### Calculated maximum zone-centre phonon frequency without LO shift, transverse speed of sound and elastic constant C11 of crystals of three elements

The table lists maximum zone-centre phonon frequency without LO shift, transverse speed of sound and elastic constant C11 for 10 crystals of three elements, calculated with PET-OMAD-S in UPET.

| crystal | structure | max. phonon at Γ, no LO shift (cm⁻¹) | transverse speed of sound (km/s) | C11 (GPa) |
|---|---|---|---|---|
| Al5As2P3 | I-4m2 | 452 | 3.688 | 138.55 |
| AlMo3C2 | P6_3/mmc | 696 | 3.641 | 316.76 |
| Ti2Nb3Si3 | P6_3/mcm | 418 | 3.035 | 270.99 |
| SrMg2As2 | P-3m1 | 263 | 3.024 | 95.52 |
| ZnGa2S4 | I-4 | 359 | 2.814 | 68.78 |
| Ta2SiC | P4/mmm | 504 | 2.727 | 342.15 |
| Zn2TeS | R3m | 296 | 2.220 | 100.07 |
| Ti2CuAg | P4/mmm | 238 | 2.206 | 142.10 |
| ZnCuSe2 | R3m | 215 | 1.675 | 94.04 |
| HgPbTe2 | R-3m | 120 | 1.125 | 60.94 |

A higher maximum zone-centre phonon frequency without LO shift generally goes with a higher transverse speed of sound here, though not in every case. The tendency fails for Ta2SiC compared with Ti2Nb3Si3. Its maximum zone-centre phonon frequency without LO shift is higher (504 cm⁻¹ against 418 cm⁻¹), but its transverse speed of sound is lower (2.727 km/s against 3.035 km/s). Of all entries, Al5As2P3 reaches the highest transverse speed of sound, 3.688 km/s, while HgPbTe2 has the lowest transverse speed of sound, 1.125 km/s.